The table lists band gap, electron affinity and ionisation energy for 8 films that contain gallium, calculated with MS2 in GPAW. The crystal structures had been relaxed with PBE before these calculations.

| crystal | crystal structure | film | band gap (eV) | electron affinity (eV) | ionisation energy (eV) |
|---|---|---|---|---|---|
| LiGaSe2(11-20) | R3m | 4.1 Å | 3.01 | 3.5 | 6.5 |
| Al2GaP3(11-20) | P3m1 | 3.9 Å | 2.52 | 3.7 | 6.2 |
| NaGaSe2(101) | I4/mcm | 9.9 Å | 2.34 | 3.3 | 5.6 |
| Ga4As3P(010) | Cm | 4.0 Å | 1.86 | 3.7 | 5.5 |
| GaN(10-10) | wurtzite | 11.2 Å | 1.58 | 4.2 | 5.8 |
| Al2GaAs2P(010) | Cm | 10.0 Å | 1.16 | 4.4 | 5.6 |
| GaAs(110) | zinc blende | 10.2 Å | 0.96 | 4.2 | 5.1 |
| AlGa2P3(010) | Imm2 | 5.8 Å | 0.61 | 5.2 | 5.8 |

The band gap ranges from 0.61 eV for AlGa2P3(010) up to 3.01 eV for LiGaSe2(11-20). The band gap and the electron affinity tend to move in opposite directions: a larger band gap usually comes with a smaller electron affinity. Compare LiGaSe2(11-20) with NaGaSe2(101). With 3.01 eV, LiGaSe2(11-20) has a larger band gap than NaGaSe2(101) (2.34 eV), and still its electron affinity of 3.5 eV is larger than that of NaGaSe2(101), which is 3.3 eV.